### Elastic constant C13, elastic constant C11, density and formation energy of crystals of space group P3m1

The table holds elastic constant C13, elastic constant C11, density and formation energy for 15 crystals of space group P3m1. The values come from PET-OMat-S calculations run in UPET 0.3.1.

```
crystal      C13 (GPa)  C11 (GPa)  density (g/cm³)  formation energy (eV/atom)
Si4GeC5             48      460.4              3.8                     -0.1243
TaWC               196      446.9             15.7                     -0.3611
CoNiRu2            133      407.5             10.6                      0.1170
NbSi2C3             92      372.3              4.3                      0.0226
Co9Cu5              92      287.1              9.0                      0.0776
CoPt2Mo3Si3        138      225.3              9.4                     -0.1375
Al2InP3             39      132.7              3.2                     -0.4711
AlGaIn2P4           35      117.2              4.0                     -0.3416
AlGa3Sb2As2         21       92.5              4.8                     -0.2080
GaIn2As3            28       92.3              5.2                     -0.2394
MnZnTeSe            39       67.4              6.1                     -0.2465
In2NiAu             62       56.2             10.0                      0.0771
Sr2PH               14       51.4              2.9                     -0.8073
ZnCdPbSe3           28       45.8              5.6                     -0.5243
AgGaS2              46       14.4              5.2                     -0.3653
```

- The tendency is clear but not strict: a higher elastic constant C11 usually means a higher elastic constant C13.
- An exception: AlGa3Sb2As2, with elastic constant C11 92.5 GPa, has an elastic constant C13 of 21 GPa, while AgGaS2, with elastic constant C11 14.4 GPa, has 46 GPa. So AlGa3Sb2As2 has the higher elastic constant C11, but its elastic constant C13 is lower.
- For the 3 crystals that contain carbon, the mean elastic constant C11 is 426.5 GPa, against 132.5 GPa for the others.